The table below lists the maximum atomic spin moment and maximum gap near the Fermi level of 9 point defects in crystals that contain magnesium, which I calculated with r2SCAN+D3(BJ) in VASP. All calculations used structures that had previously been relaxed with r2SCAN.

| crystal | crystal structure | defect | max. spin moment of an atom (μB) | max. gap near the Fermi level (eV) |
|---|---|---|---|---|
| MgSiAs2O8 | Amm2 | H interstitial, cell of 25 atoms | 0.225 | 0.86 |
| Mg2CdSe3 | Cc | 5.56% As | 0.321 | 1.39 |
| MgZn2O3 | R3 | Mg vacancy (site 1 of 2), cell of 23 atoms | 0.333 | 1.98 |
| MgSe | R3m | I-doped, cell of 24 atoms | 0.030 | 2.19 |
| MgBe4Se4S | Imm2 | P-doped, cell of 50 atoms | 0.307 | 2.29 |
| Na2MgC2O6 | R-3 | Pb-doped, cell of 44 atoms | 0.202 | 2.69 |
| MgO | rock salt | Cu-doped, cell of 32 atoms | 0.644 | 3.60 |
| Mg3ZnO4 | Cmmm | Zn vacancy, cell of 31 atoms | 0.205 | 4.29 |
| Mg4SiGeO8 | P3m1 | Mg vacancy (site 1 of 2), cell of 27 atoms | 0.357 | 4.33 |

In this table I see no clear relation between the maximum gap near the Fermi level and the maximum atomic spin moment.